Effective hole mass and band gap of crystals that contain selenium

Listed here are 16 crystals that contain selenium with their effective hole mass and band gap. The values come from calculations with LDA, run in SIESTA 5.4.2. Relaxed structures served as input, obtained beforehand with r2SCAN. Unlike the other columns, the mean atomic mass requires no calculation beyond the formula.

```
crystal      structure  hole mass (mₑ)  band gap (eV)  mean atomic mass (u)
Cd6Te3SeS2          Cm            0.13           0.33                   100
Ge4SnTe2Se3       I4mm            0.15           0.35                    90
Cd6Te4SeS           Cm            0.13           0.39                   108
TaCu3Se4         I-42m            0.61           0.40                    86
NaIn2AgSe4          Pc            0.20           0.40                    85
NaGaHg2Se3S         Cm            0.19           0.41                    95
Ge2PbTe2Se          Cm            0.28           0.46                   114
Cd6SeS5             Cm            0.27           0.85                    76
ZnIn4CdSe8          C2            0.24           0.86                    91
Ba2YInSe5       Cmc2_1            0.46           1.07                    97
Zn2Cd2SeS3        P3m1            0.32           1.15                    66
Zn6Se5S             Cm            0.30           1.39                    68
AlGa3Cd2Se8         C2            0.32           1.45                    78
Al4CdAs4Se         R3m            0.25           1.46                    60
Mg2Zn2SeS3        P3m1            0.42           1.88                    44
Na2SeO4           Cmcm            3.01           3.25                    27
```

A larger effective hole mass goes, on the whole, with a larger band gap. TaCu3Se4 runs against this tendency: its effective hole mass of 0.61 mₑ is larger than that of Al4CdAs4Se (0.25 mₑ), yet its band gap, 0.40 eV, is smaller than the 1.46 eV of Al4CdAs4Se. The 3 crystals that contain sodium have a mean effective hole mass of 1.13 mₑ. The others average 0.30 mₑ.

Some of these crystals exist only on paper, and calculations like these do not tell whether all of them can be made.